**Table of electron affinity, ionisation energy and band gap for films with (11-20) faces**

Calculated data: electron affinity, ionisation energy and band gap of 14 films with (11-20) faces. Method: PBE. Program: SIESTA 5.4.2.

\begin{tabular}{lrrrrr}
\hline
crystal & crystal structure & film & electron affinity (eV) & ionisation energy (eV) & band gap (eV) \\
\hline
Cs4PBr(11-20) & R-3m & 12.5 Å & 0.74 & 0.914 & 0.18 \\
InBP2(11-20) & R3m & 7.4 Å & 4.23 & 4.850 & 0.62 \\
CaMg2Bi2(11-20) & P-3m1 & 9.5 Å & 3.17 & 3.900 & 0.73 \\
Al3GaSb4(11-20) & R3m & 8.8 Å & 3.84 & 4.635 & 0.79 \\
CdHg2Te2S(11-20) & P3m1 & 9.1 Å & 4.13 & 5.257 & 1.13 \\
Al2Ga2InAs5(11-20) & R3m & 8.2 Å & 3.82 & 5.011 & 1.20 \\
Cd2SeS(11-20) & R-3m & 4.0 Å & 4.04 & 5.245 & 1.21 \\
AlGaSbP(11-20) & P3m1 & 8.3 Å & 3.67 & 4.925 & 1.25 \\
Y2ScAlN4(11-20) & – & 8 Å, Al at the surface & 1.65 & 3.247 & 1.60 \\
GaP(11-20) & wurtzite & 9.7 Å & 3.75 & 5.382 & 1.63 \\
Ge3Sn(11-20) & R3m & 4.2 Å, H-capped & 3.20 & 4.887 & 1.69 \\
Al4Sb2AsP(11-20) & R3m & 4.2 Å & 3.51 & 5.298 & 1.79 \\
MgZn2CdS4(11-20) & P3m1 & 9.9 Å & 3.54 & 6.008 & 2.46 \\
Zn2SeS(11-20) & P3m1 & 5.9 Å & 3.48 & 6.127 & 2.65 \\
\hline
\end{tabular}

For ionisation energy, the top value is 6.127 eV, for Zn2SeS(11-20). The bottom value is 0.914 eV, for Cs4PBr(11-20). Ionisation energy and band gap tend to rise together. Where the ionisation energy is higher, the band gap is mostly larger. CdHg2Te2S(11-20) goes against this: its ionisation energy is higher than that of Y2ScAlN4(11-20) (5.257 eV against 3.247 eV), yet its band gap is smaller (1.13 eV against 1.60 eV). A further case runs against the trend. Cd2SeS(11-20) has a higher ionisation energy than Ge3Sn(11-20) (5.245 eV and 4.887 eV). Even so, the band gap of Cd2SeS(11-20) is smaller than that of Ge3Sn(11-20) (1.21 eV and 1.69 eV). Mean ionisation energy: 5.659 eV for the 4 crystals that contain sulfur, 4.305 eV for the rest.